This table contains effective hole mass, band gap and mean nearest-neighbour distance of 16 crystals of space group P3m1, computed at the PBEsol level with Quantum ESPRESSO.

| crystal | hole mass (mₑ) | band gap (eV) | mean nearest-neighbour distance (Å) |
|---|---|---|---|
| MgCd2Te3 | 0.211 | 1.02 | 2.8006 |
| ZnCdSnTe3 | 0.387 | 0.46 | 2.7734 |
| Mg3Se2S | 0.576 | 2.56 | 2.5049 |
| CaZn2SeS2 | 0.460 | 1.57 | 2.3863 |
| Zn5PbS6 | 0.536 | 0.52 | 2.3558 |
| Zn2HgS3 | 0.272 | 0.62 | 2.3478 |
| MgZn3S4 | 0.473 | 2.23 | 2.3303 |
| Zn2BeSeS2 | 0.352 | 1.94 | 2.2284 |
| BeHgS2 | 0.345 | 0.71 | 2.1917 |
| AlBSbP | 0.277 | 0.60 | 2.1534 |
| YScO3 | 0.872 | 3.65 | 2.1491 |
| Be3CdSeS3 | 0.692 | 2.06 | 2.1413 |
| MgZnGe2O4 | 2.589 | 0.56 | 2.0107 |
| YAlO3 | 1.285 | 2.84 | 1.9624 |
| YAl4BN6 | 0.736 | 2.05 | 1.8394 |
| Sc2BN3 | 2.249 | 2.06 | 1.8245 |

Crystals with a larger mean nearest-neighbour distance mostly have a smaller effective hole mass. An exception is seen for Mg3Se2S and AlBSbP: Mg3Se2S has the larger mean nearest-neighbour distance of the two (2.5049 Å against 2.1534 Å), yet its effective hole mass is larger (0.576 mₑ against 0.277 mₑ). A mean effective hole mass of 1.582 mₑ is found for the 3 crystals that contain oxygen. For the others, the mean is 0.582 mₑ. Values of effective hole mass of 0.736 mₑ for YAl4BN6 and 2.249 mₑ for Sc2BN3 are found, despite nearly equal values of mean nearest-neighbour distance of 1.8394 Å and 1.8245 Å. Band gaps calculated with PBEsol are usually smaller than measured ones.